### Table of distance to the site's neighbours and substitution energy for silicon-doped crystals

The table lists distance to the site's neighbours and substitution energy for 10 silicon-doped crystals, calculated with PBEsol in GPAW.

```
crystal,crystal structure,defect,mean distance to neighbours (Å),substitution energy (eV)
ZnGeP2,P-4m2,"Si-doped, cell of 32 atoms",2.365,1.24
HfMoC,P31m,"Si-doped, cell of 27 atoms",2.616,2.53
GaIr,CsCl type,"Si-doped, cell of 32 atoms",2.560,0.12
GaInAs2,P3m1,"Si-doped, cell of 36 atoms",2.506,1.38
Ga2SbAs,P3m1,"Si-doped, cell of 36 atoms",2.408,0.59
Ga3AlAs4,P-4m2,"Si-doped, +1% biaxial strain in the (001) plane, cell of 32 atoms",2.408,1.25
VZn2BAs4,I-4,"Si-doped, cell of 32 atoms",2.355,-0.91
GaAlAs2,Cm,"Si-doped, cell of 32 atoms",2.414,1.73
Ga2Pt,antifluorite,"Si-doped, cell of 24 atoms",2.473,0.05
C,diamond,"Si-doped, cell of 54 atoms",1.728,4.42
```

Substitution energy spans from -0.91 eV for Si-doped VZn2BAs4 to 4.42 eV for Si-doped C. Between distance to the site's neighbours and substitution energy the table shows no evident link.

The defect energies are for neutral defects, with atoms exchanged with the pure elements.